This table collects calculated electronic permittivity and effective hole mass for 10 crystals that contain nitrogen. All values come from PBE calculations carried out in VASP.

| crystal | electronic relative permittivity | hole mass (mₑ) |
|---|---|---|
| AgNO3 (R-3c) | 3.620 | 2.3 |
| MgSiN2 (Pna2_1) | 4.351 | 1.5 |
| Ba2NF (P-3m1) | 5.717 | 2.3 |
| YAl2InN4 (P-42m) | 6.329 | 1.4 |
| YScN2 (P3m1) | 7.035 | 0.5 |
| ScAl2InN4 (R-3m) | 7.736 | 0.7 |
| YAlN2 (R-3m) | 8.059 | 0.4 |
| Mg3PN (Pnma) | 8.867 | 0.3 |
| Sc2GaN3 (P-3m1) | 9.708 | 0.6 |
| Sc2GaN3 (Immm) | 9.854 | 0.4 |

The effective hole mass and the electronic permittivity broadly move in opposite directions: where the former is larger, the latter is usually lower. The tendency does not hold for Sc2GaN3 (P-3m1) and YAlN2. With an effective hole mass of 0.6 mₑ, Sc2GaN3 (P-3m1) exceeds YAlN2 (0.4 mₑ), while its electronic permittivity of 9.708 is higher than the 8.059 of YAlN2.

At one end of the range stands Sc2GaN3 (Immm), with an electronic permittivity of 9.854. At the other stands AgNO3, with 3.620. Crystals that contain scandium, 4 in number, show a mean electronic permittivity of 8.583, compared with 6.157 for the rest.